Calculated minimum optical phonon frequency and elastic constant C12 of crystals of four elements

This table reports calculated minimum optical phonon frequency and elastic constant C12 for 9 crystals of four elements. The calculations were made with PET-OMat-S in UPET 0.3.1.

| crystal | structure | min. optical phonon at Γ (cm⁻¹) | C12 (GPa) |
|---|---|---|---|
| HfCrSiC | R3m | 151 | 109 |
| MgPb2Se2S | P-3m1 | 44 | 31 |
| Ti2TaNbRu4 | P4/mmm | 116 | 161 |
| Zr2HfCN2 | P-3m1 | 101 | 128 |
| HfTaAlC | P-3m1 | 54 | 79 |
| Zr4In2BO | P-3m1 | 53 | 56 |
| MnFe2CoNi8 | P4mm | 112 | 140 |
| KBa2PCl2 | P-6m2 | 43 | 20 |
| YNbSN2 | P-6m2 | 61 | 156 |

Among these crystals, the elastic constant C12 reaches its maximum of 161 GPa for Ti2TaNbRu4 and its minimum of 20 GPa for KBa2PCl2. The table shows a general trend of higher minimum optical phonon frequencies in crystals with higher elastic constants C12. The tendency does not hold for YNbSN2 and HfCrSiC. The elastic constant C12 is 156 GPa for YNbSN2 and 109 GPa for HfCrSiC, so it is higher for YNbSN2, whereas the minimum optical phonon frequency of YNbSN2 (61 cm⁻¹) is lower than that of HfCrSiC (151 cm⁻¹). Such calculations cannot establish that all of these crystals can be made. Some of them have only been described on paper.